# Computed mean nearest-neighbour distance, formation energy, density and minimum direct gap of crystals that contain sodium

The table below collects the mean nearest-neighbour distance, formation energy, density and minimum direct gap of 16 crystals that contain sodium, all of which were calculated at the PBE level with VASP.

```
crystal,mean nearest-neighbour distance (Å),formation energy (eV/atom),density (g/cm³),minimum direct gap (eV)
NaLiICl (P4/mmm),2.89,-1.525,3.06,4.473
RbNaAu6S4 (Cm),2.47,-0.286,7.15,1.138
NaYF4 (R-3m),2.28,-3.664,3.62,6.750
NaLiNbSbS6 (R3),2.49,-0.713,2.85,0.595
NaAlSiO4 (P6_3),1.76,-2.731,2.33,4.120
Na3BiSe3 (P2_13),2.87,-0.846,4.64,1.931
NaTa2HO6 (R3),1.85,-2.216,6.20,3.744
K2Na2PBr (P4mm),3.03,-0.758,2.05,0.239
KNaP2O6 (R3),1.85,-1.895,3.18,4.684
Na4BrCl3 (I4/mmm),2.85,-1.780,2.40,4.708
NaSbTeSe (R3m),3.00,-0.547,4.97,1.179
NaScHf2O6 (I-42m),2.14,-3.134,6.90,3.147
K2NaNb3Se9 (P3m1),2.63,-0.744,4.33,0.380
CsNa2S3 (Amm2),2.59,-0.801,2.46,1.753
NaLaHf2O6 (I-42m),2.18,-3.280,7.58,4.044
NaLiICl (R3m),2.85,-1.536,3.13,3.323
```

Of the crystals in the table, RbNaAu6S4 has the highest formation energy, at -0.286 eV/atom, while NaYF4 has the lowest, at -3.664 eV/atom. On the whole, the formation energy and the minimum direct gap move in opposite directions: where the formation energy is higher, the minimum direct gap is usually smaller. One departure from the trend concerns NaLiICl (P4/mmm) and NaScHf2O6. Although the formation energy of NaLiICl (P4/mmm) is higher, at -1.525 eV/atom compared with -3.134 eV/atom, its minimum direct gap is larger, 4.473 eV against 3.147 eV.